### Lattice parameter b, lattice parameter c and maximum zone-centre phonon frequency without LO shift of crystals of space group Pmma

The table that follows gathers 6 crystals of space group Pmma together with their lattice parameter b, lattice parameter c and maximum zone-centre phonon frequency without LO shift. The values are not measured but calculated, with MACE-MPA-0+D3(BJ) as implemented in MACE.

```json
[
  {"crystal": "ZnCdSiO4", "b (Å)": 2.9767, "c (Å)": 8.83, "max. phonon at Γ, no LO shift (cm⁻¹)": 875.19},
  {"crystal": "ZnCdSnO4", "b (Å)": 3.2766, "c (Å)": 9.00, "max. phonon at Γ, no LO shift (cm⁻¹)": 652.17},
  {"crystal": "LaHfNO2", "b (Å)": 3.9688, "c (Å)": 5.93, "max. phonon at Γ, no LO shift (cm⁻¹)": 923.05},
  {"crystal": "LaZrNO2", "b (Å)": 3.9898, "c (Å)": 6.03, "max. phonon at Γ, no LO shift (cm⁻¹)": 896.97},
  {"crystal": "ZnCdPbO4", "b (Å)": 3.3811, "c (Å)": 9.08, "max. phonon at Γ, no LO shift (cm⁻¹)": 563.10},
  {"crystal": "ZnCdGeO4", "b (Å)": 3.1247, "c (Å)": 8.80, "max. phonon at Γ, no LO shift (cm⁻¹)": 719.99}
]
```

Looking down the table, I see that the crystals with a larger lattice parameter c mostly show a lower maximum zone-centre phonon frequency without LO shift. I note an exception in ZnCdSiO4 and ZnCdGeO4. Although ZnCdSiO4 has a larger lattice parameter c (8.83 Å) than ZnCdGeO4 (8.80 Å), its maximum zone-centre phonon frequency without LO shift of 875.19 cm⁻¹ is higher than the 719.99 cm⁻¹ found for ZnCdGeO4. Of the crystals in the table, LaHfNO2 has the highest maximum zone-centre phonon frequency without LO shift, 923.05 cm⁻¹, and ZnCdPbO4 the lowest, 563.10 cm⁻¹.